Table of calculated volume per atom, density and density of states near the Fermi level for crystals of space group P4mm

The table below lists the volume per atom, density and density of states near the Fermi level of 9 crystals of space group P4mm, calculated at the rev-vdW-DF2 level with CP2K 2026.2. The mean atomic mass given in the table follows from the composition alone and does not depend on the calculations.

```
crystal      mean atomic mass (u)  volume per atom (Å³)  density (g/cm³)  DOS within 0.2 eV of the Fermi level (states/eV per atom)
Al5Ni3CuRu                  47.56                12.592              6.3                                                       0.33
NiPtSi2                     77.49                13.366              9.6                                                       0.27
CuSnO2                      53.56                16.088              5.5                                                       0.30
Ba2VSbN4                    62.92                17.436              6.0                                                       0.23
CuSn3O4                     60.46                17.476              5.7                                                       0.21
Ba2VBiN4                    73.83                18.369              6.7                                                       0.16
Cd3SnTe2Se2                108.64                27.424              6.6                                                       0.25
ScInPI                      79.41                30.265              4.4                                                       0.09
Sb4PI                      107.49                31.416              5.7                                                       0.51
```

Of all entries, Sb4PI shows the largest volume per atom, 31.416 Å³, and Al5Ni3CuRu the smallest, 12.592 Å³. The volume per atom and the mean atomic mass tend to increase together, so that crystals whose volume per atom is larger mostly show a higher mean atomic mass. For CuSn3O4 and NiPtSi2 the tendency does not hold. With 17.476 Å³, the volume per atom of CuSn3O4 is larger than the 13.366 Å³ of NiPtSi2, yet its mean atomic mass, 60.46 u, is lower than 77.49 u.